Calculated formation energy and density for crystals that contain sulfur

The table lists the formation energy and density of 13 crystals that contain sulfur, calculated with r2SCAN in the unnamed plane-wave code.

```
crystal,formation energy (eV/atom),density (g/cm³)
Pb2TeS (Pmmm),-0.559,7.743
CoMo2S4 (C2/m),-0.736,5.920
Zr2Se3S (P2_1),-1.533,5.481
In4CdAs4S (R3m),-0.465,5.367
In2TeS (Fmmm),-0.457,5.356
ZrPtS4 (Imma),-1.036,5.319
CdCu2SnSe2S2 (Fmm2),-0.494,5.280
Zn6SeS5 (C2/m),-0.655,5.249
Cu3SeS2 (P3m1),-0.251,5.090
CaSn3S4 (Pm-3m),-0.933,4.495
Na2Cu4S3 (C2/m),-0.637,4.478
W2MoS9 (Cmmm),-0.105,3.765
SrS3 (Aea2),-1.232,3.031
```

Across the table, the formation energy and the density vary without a clear connection. W2MoS9 tops the table in formation energy with −0.105 eV/atom. Zr2Se3S sits at the bottom with −1.533 eV/atom.